Using SevenNet-l3i5 in SevenNet, we calculated the density and mean nearest-neighbour distance of 10 crystals of space group I-4 that contain boron, and the results are listed below. Unlike the other columns, the mean atomic mass comes straight from the formula rather than from the calculations.

| crystal | density (g/cm³) | mean atomic mass (u) | mean nearest-neighbour distance (Å) |
|---|---|---|---|
| AlAu2BSe4 | 6.927 | 93.5 | 2.282 |
| AlAg2BSe4 | 5.251 | 71.2 | 2.283 |
| InAg2BS4 | 4.680 | 58.7 | 2.186 |
| LiSiBSe4 | 3.792 | 51.7 | 2.197 |
| Na2AlBSe4 | 3.451 | 50.0 | 2.347 |
| Fe2NiB | 7.915 | 45.3 | 2.111 |
| AlIn2BN4 | 5.846 | 40.4 | 1.804 |
| LiSiBS4 | 2.221 | 24.9 | 2.046 |
| LiGeBO4 | 3.524 | 22.1 | 1.604 |
| LiSiBO4 | 2.671 | 15.7 | 1.586 |

The table spans mean nearest-neighbour distance values from 1.586 Å for LiSiBO4 up to 2.347 Å for Na2AlBSe4. A higher mean atomic mass mostly comes with a larger mean nearest-neighbour distance in this table, though not in every case. Exceptions exist. Take AlAu2BSe4: its mean atomic mass, 93.5 u, is higher than that of Na2AlBSe4, 50.0 u. Yet its mean nearest-neighbour distance, 2.282 Å, is smaller than that of Na2AlBSe4, 2.347 Å.